**Crystals that contain yttrium: calculated Poisson's ratio and shear modulus**

The values of Poisson's ratio and shear modulus below were calculated, not measured. They cover 9 crystals that contain yttrium and were obtained with PBEsol in VASP.

| crystal | structure | Poisson's ratio | shear modulus (GPa) |
|---|---|---|---|
| YAgO2 | P6_3/mmc | 0.3790 | 31 |
| Y2MgB6 | R-3m | 0.1741 | 136 |
| Na3CaYSe4 | P-43m | 0.3799 | 9 |
| YAl2Ga2InN6 | C2 | 0.3303 | 63 |
| YP | zinc blende | 0.4474 | 6 |
| YAlO3 | R32 | 0.3120 | 78 |
| Y3Zn2Cu | P4/mmm | 0.2887 | 34 |
| CsYF4 | R-3m | 0.3000 | 25 |
| Na3LuY2S6 | C2/m | 0.2300 | 33 |

For the shear modulus, YP marks the low end of the table and Y2MgB6 the high end. Crystals with a higher shear modulus mostly have a lower Poisson's ratio. One exception involves YAlO3 and Na3LuY2S6. Of the two, YAlO3 has the higher shear modulus, 78 GPa to 33 GPa. Its Poisson's ratio, at 0.3120, is higher than the 0.2300 of Na3LuY2S6.